**Values of defect formation energy, maximum shift of a host atom and outward shift of the neighbours for a set of point defects in crystals that contain selenium**

Below are the defect formation energy, maximum shift of a host atom and outward shift of the neighbours of 10 point defects in crystals that contain selenium, all calculated with PBEsol in VASP 6.6.1.

| crystal | crystal structure | defect | defect formation energy (eV) | max. shift of a host atom (Å) | mean outward shift of neighbours (Å) |
|---|---|---|---|---|---|
| Zn2HgTe2Se | P3m1 | Te-on-Hg antisite, cell of 24 atoms | 2.062 | 0.7 | 0.12 |
| Sr5Si2Se | P4/mmm | Si vacancy, cell of 31 atoms | 0.484 | 0.5 | 0.22 |
| PtTeSe | P2_1/m | Se-on-Pt antisite, cell of 24 atoms | 1.436 | 0.3 | 0.17 |
| CuSe2 | Pnnm | Cu-on-Se antisite, cell of 24 atoms | 1.470 | 0.2 | 0.04 |
| ZrHfSe4 | I-4m2 | Hf vacancy, cell of 29 atoms | 6.014 | 0.2 | 0.01 |
| Zn2TeSe | P-4m2 | Se-on-Te antisite, cell of 32 atoms | -0.554 | 0.1 | -0.13 |
| Ge2SnSe2S | P3m1 | Sn-on-Ge antisite (next to 3 S and 3 Se), cell of 24 atoms | -0.307 | 0.1 | 0.08 |
| Cd2SeS | P3m1 | S-on-Se antisite, cell of 36 atoms | -0.148 | 0.1 | -0.09 |
| OsSe2 | Pa-3 | Os-on-Se antisite, cell of 24 atoms | 3.381 | 0.1 | -0.07 |
| Pt3TeSe4S | Cm | S-on-Se antisite (site 2 of 4), cell of 27 atoms | -0.023 | 0.0 | -0.03 |

The Si vacancy in Sr5Si2Se has the largest outward shift of the neighbours in the table, at 0.22 Å, and the Se-on-Te antisite in Zn2TeSe the smallest, at -0.13 Å. On the whole, the outward shift of the neighbours rises with the maximum shift of a host atom in this table. The Se-on-Te antisite in Zn2TeSe and the S-on-Se antisite in Pt3TeSe4S go the other way. The maximum shift of a host atom is 0.1 Å for the Se-on-Te antisite in Zn2TeSe and 0.0 Å for the S-on-Se antisite in Pt3TeSe4S, so larger for the Se-on-Te antisite in Zn2TeSe, but the outward shift of the neighbours of the Se-on-Te antisite in Zn2TeSe is smaller, -0.13 Å against -0.03 Å. These are neutral defects. The energies assume the atoms are exchanged with the pure elements.